The entries in the table are the minimum direct gap and effective electron mass of 13 crystals that contain magnesium, computed with LDA in SIESTA. The geometries entering these calculations come from an earlier relaxation with PBE. Unlike the other columns, the mean atomic mass needs no calculation. It is fixed by the formula alone.

```
crystal             minimum direct gap (eV)  electron mass (mₑ)  mean atomic mass (u)
Mg3CdO4 (P-4m2)                       1.644                0.29                  31.2
MgZn4O5 (Cm)                          1.187                0.19                  36.6
Mg2Cd3Te4S (Cm)                       0.991                0.10                  92.8
Mg8Te3Se4S (P3m1)                     1.399                0.20                  57.8
MgZn2O3 (Cm)                          1.487                0.22                  33.8
MgHf2ZnO6 (Pmc2_1)                    3.523                0.42                  54.3
MgCd3HgTe5 (Imm2)                     0.422                0.04                 120.0
MgCd2PbO4 (Amm2)                      1.519                0.71                  65.0
Mg3Al2N4 (C2/c)                       2.779                0.27                  20.3
MgZnGa4O8 (F-43m)                     2.704                0.24                  35.5
Mg4ScNbO8 (I-4)                       3.390                0.55                  25.9
MgGeO3 (I4/mcm)                       1.962                0.30                  29.0
YMg4NbO8 (I-4)                        3.018                0.52                  29.1
```

The effective electron mass ranges from 0.04 mₑ for MgCd3HgTe5 to 0.71 mₑ for MgCd2PbO4. Crystals with a larger minimum direct gap tend to have a larger effective electron mass as well, although the trend is not without exceptions. The trend does not hold for Mg3Al2N4 and MgCd2PbO4. With 2.779 eV, Mg3Al2N4 has the larger minimum direct gap (against 1.519 eV for MgCd2PbO4), but its effective electron mass is smaller: 0.27 mₑ against 0.71 mₑ. One more exception involves MgZnGa4O8 and Mg3CdO4. If we compare the two, the minimum direct gap of MgZnGa4O8 is larger, 2.704 eV against 1.644 eV. Its effective electron mass, however, is smaller: 0.24 mₑ for MgZnGa4O8 and 0.29 mₑ for Mg3CdO4. Among the entries, 3 crystals contain tellurium. Their effective electron mass averages 0.11 mₑ, while the others average 0.37 mₑ.